We calculate density of states near the Fermi level, distance to the site's neighbours and change in volume per atom for 9 point defects in crystals that contain ruthenium with HSE06, running the unnamed code, and list the results below.

```
crystal,crystal structure,defect,DOS within 0.4 eV of the Fermi level (states/eV per atom),mean distance to neighbours (Å),change in volume (%)
AlRu,CsCl type,3.7% As,0.547,2.76,0.63
MnRu2Sb,Heusler,"Fe-doped, cell of 32 atoms",0.306,2.65,-0.31
RuSi,CsCl type,"Cu-doped, cell of 32 atoms",0.163,2.50,0.12
Ru,hcp,2.78% Ag,0.602,2.71,0.63
Al6CoRh2Ru3,Cmmm,"Pt-doped, cell of 48 atoms",0.261,2.63,0.77
RuO2,P4_2/mnm,"Mo-doped, cell of 24 atoms",0.256,1.91,1.38
CaRu4Sn6,I-42m,"Bi-doped, cell of 33 atoms",0.387,2.70,0.49
Ru2B3,P6_3/mmc,4.17% Ga,0.157,2.05,2.70
NbAlRu2,Heusler,"Ga-doped, cell of 32 atoms",0.025,2.66,0.04
```

We see a general tendency for a higher density of states near the Fermi level to go with a larger distance to the site's neighbours. Compare Mo-doped RuO2 with Ga-doped NbAlRu2: the density of states near the Fermi level of Mo-doped RuO2 is higher (0.256 states/eV per atom against 0.025 states/eV per atom), and still its distance to the site's neighbours is smaller, at 1.91 Å against 2.66 Å. Pt-doped Al6CoRh2Ru3 and Mo-doped RuO2 have nearly the same density of states near the Fermi level (0.261 states/eV per atom and 0.256 states/eV per atom), but their distance to the site's neighbours differs clearly: 2.63 Å against 1.91 Å. The density of states near the Fermi level is highest for Ru with 2.78% Ag (0.602 states/eV per atom) and lowest for Ga-doped NbAlRu2 (0.025 states/eV per atom).